### Calculated lattice parameter a and band gap for crystals of space group R-3c that contain aluminium

For 13 crystals of space group R-3c that contain aluminium, the lattice parameter a and band gap were calculated with PBEsol using the unnamed plane-wave code, and the results are collected in the table below. Band gaps calculated with PBEsol are usually smaller than measured ones.

| crystal | a (Å) | band gap (eV) |
|---|---|---|
| YAlO3 | 5.256 | 5.05 |
| AlInO3 | 5.179 | 2.12 |
| LuAlO3 | 5.226 | 5.08 |
| TiAl5 | 4.990 | 0.00 |
| LaAlO3 | 5.353 | 3.94 |
| AlBO3 | 4.475 | 5.80 |
| Al5Mo | 4.911 | 0.00 |
| Al2O3 | 4.774 | 6.03 |
| AlGaO3 | 4.951 | 3.00 |
| Al5W | 4.905 | 0.00 |
| Al2S3 | 6.024 | 2.39 |
| NbAl5 | 5.019 | 0.00 |
| ScAlO3 | 5.119 | 4.00 |

In terms of lattice parameter a, Al2S3 (6.024 Å) and AlBO3 (4.475 Å) mark the two ends of the range. No clear relationship between the lattice parameter a and the band gap emerges from this table. AlGaO3 and Al5W are practically level in lattice parameter a, with 4.951 Å and 4.905 Å, yet their band gap differs clearly, being 3.00 eV for the former and 0.00 eV for the latter. In the series ScAlO3 5.119 Å, YAlO3 5.256 Å, LaAlO3 5.353 Å, where one element is swapped for the next one down its group, every step brings a rise in the lattice parameter a.